Shear modulus, maximum zone-centre phonon frequency without LO shift and Debye temperature of crystals of space group Cm

Calculated values of shear modulus, maximum zone-centre phonon frequency without LO shift and Debye temperature are given for 9 crystals of space group Cm. All calculations were carried out in SevenNet 0.13.0 at the SevenNet-0 level.

```
crystal      shear modulus (GPa)  max. phonon at Γ, no LO shift (cm⁻¹)  elastic Debye temperature (K)
Ga5InSb3As3                   18                                   204                          204.9
CoNiRu                        60                                   289                          356.9
Zr4Se3S5                      17                                   310                          225.2
Mg3CdO4                       36                                   524                          432.1
AlB5Sb6                       32                                   525                          295.5
AlGa2In3N6                    66                                   640                          461.9
ZrHfGe2O8                     40                                   887                          376.5
In2SiGeO7                     48                                  1033                          434.5
NaMn2HO5                      18                                  3572                          340.6
```

A tendency is seen for the Debye temperature to be higher where the shear modulus is higher. One deviation is found for CoNiRu and Mg3CdO4. The shear modulus is 60 GPa for CoNiRu and 36 GPa for Mg3CdO4, while the Debye temperature is 356.9 K and 432.1 K, so the Debye temperature of CoNiRu is lower despite its higher shear modulus. Whether each of these crystals can actually be made is not established by such calculations, and some are known only on paper.